Here we summarize PBE calculations in the unnamed plane-wave code of the volume per atom and density for 18 crystals of space group P-3m1. Note that the mean atomic mass comes from the formula alone, not from the calculations.

```
crystal	mean atomic mass (u)	volume per atom (Å³)	density (g/cm³)
Li2B3	9	8.3	1.85
Li2H	5	11.6	0.71
Al3CoRu2	57	13.0	7.30
Pd	106	15.3	11.52
Zr2Si2C	50	15.9	5.24
SrAl2O2	35	16.9	3.41
Cd5O2	85	17.8	7.92
InBSe2	71	19.7	5.97
Li2Cl3	24	19.9	2.00
Mg3CdS2	42	20.4	3.38
AgCl	72	22.1	5.38
W2Cl3	95	22.4	7.04
K2Nb2O	56	26.9	3.45
Sn3Se2	103	27.5	6.21
Cd3Te2	118	33.0	5.97
Si4Br3	50	33.0	2.53
SiSn5	104	33.9	5.08
Cs2Zr2Ru	110	42.0	4.34
```

The density is highest for Pd, with 11.52 g/cm³, and lowest for Li2H, with 0.71 g/cm³. On the whole, a higher mean atomic mass goes with a higher density, but not in every case. Compare Cs2Zr2Ru and Al3CoRu2. The mean atomic mass is higher for Cs2Zr2Ru (110 u against 57 u), but the density of Cs2Zr2Ru is lower (4.34 g/cm³ against 7.30 g/cm³), contrary to the trend. Why is Cs2Zr2Ru less dense than Al3CoRu2 when its atoms are heavier? They take up more room, 42.0 Å³ per atom against 13.0 Å³, and that explains it. The mean density is 1.52 g/cm³ for the 3 crystals that contain lithium and 5.65 g/cm³ for all others.